We computed the density of states near the Fermi level, degree of spin polarisation near the Fermi level and net spin moment per atom of 6 crystals that contain tellurium at the r2SCAN+rVV10 level in VASP 6.6.1, and the table gathers the values.

| crystal | structure | DOS within 0.2 eV of the Fermi level (states/eV per atom) | degree of spin polarisation (%) | net moment per atom (μB) |
|---|---|---|---|---|
| MnTe2 | P6_3mc | 0.43 | 65.02 | 1.0 |
| VTe2 | P6_3mc | 0.70 | 74.97 | 0.4 |
| VPt2Te6 | C2/m | 0.34 | 18.90 | 0.2 |
| Ga2Fe2Te5 | P-3m1 | 0.68 | 62.65 | 0.8 |
| FeCo2Te4 | C2/m | 0.39 | 14.36 | 0.4 |
| VTeF2 | P4/mmm | 0.60 | 54.33 | 0.5 |

Broadly, where the degree of spin polarisation near the Fermi level is higher, the density of states near the Fermi level is higher too. MnTe2 and Ga2Fe2Te5 run against this pattern. MnTe2 has the higher degree of spin polarisation near the Fermi level (65.02 % vs. 62.65 %), and still its density of states near the Fermi level, 0.43 states/eV per atom, is lower than the 0.68 states/eV per atom found for Ga2Fe2Te5. At the top end of the density of states near the Fermi level values sits VTe2 with 0.70 states/eV per atom. At the bottom end is VPt2Te6 with 0.34 states/eV per atom.